## Values of mean nearest-neighbour distance, band gap, surface energy and electron affinity across films that contain gallium

Using the unnamed code at the PBEsol level, we calculated the mean nearest-neighbour distance, band gap, surface energy and electron affinity of 13 films that contain gallium. The table summarizes the results.

```
crystal             crystal structure    film  mean nearest-neighbour distance (Å)  band gap (eV)  surface energy (J/m²)  electron affinity (eV)
GaCuSe2(110)                    I-42d   9.8 Å                               2.3610          1.048                   0.43                     4.1
Li3AlGa2Se3S3(010)                 Cm  16.5 Å                               2.4111          1.047                   0.39                     4.4
GaInSb2(100)                   Pmn2_1   6.7 Å                               2.6913          0.260                   0.50                     4.5
Ga2In2BiP3(010)                    Cm   4.1 Å                               2.4038          1.439                   0.43                     3.6
GaN(110)                  zinc blende   9.5 Å                               1.9041          1.590                   1.94                     4.2
TaGaO4(110)                  I4_1/amd   9.1 Å                               1.8664          3.381                   0.98                     4.2
Al2GaInSbAs3(010)                  Cm  10.4 Å                               2.4896          0.677                   0.64                     4.3
Ga2InP3(10-10)                 P6_3mc   3.4 Å                               2.3236          1.863                   0.55                     3.5
Ga5Sb3As2(100)                   Imm2   4.2 Å                               2.4878          1.103                   0.49                     3.9
Ga5AsP4(010)                       Cm   7.8 Å                               2.3414          1.071                   0.82                     4.2
GaInAs2(11-20)                    R3m   4.2 Å                               2.4526          1.551                   0.47                     3.6
GaP(110)                  zinc blende  13.5 Å                               2.3386          0.844                   0.89                     4.5
GaAlAs2(11-20)                    R3m  18.0 Å                               2.4420          0.815                   0.77                     4.3
```

- The mean electron affinity is 3.9 eV among the 5 crystals that contain indium and 4.2 eV among the others.
- Crystals with a larger electron affinity tend to have a smaller band gap.
- Compared with Ga2In2BiP3(010), TaGaO4(110) has a larger electron affinity, 4.2 eV against 3.6 eV, and nevertheless a larger band gap, 3.381 eV against 1.439 eV.
- The comparison of GaN(110) with Ga5Sb3As2(100) shows the same kind of deviation, as GaN(110) has a larger electron affinity, 4.2 eV compared with 3.9 eV, and nevertheless a larger band gap, 1.590 eV compared with 1.103 eV.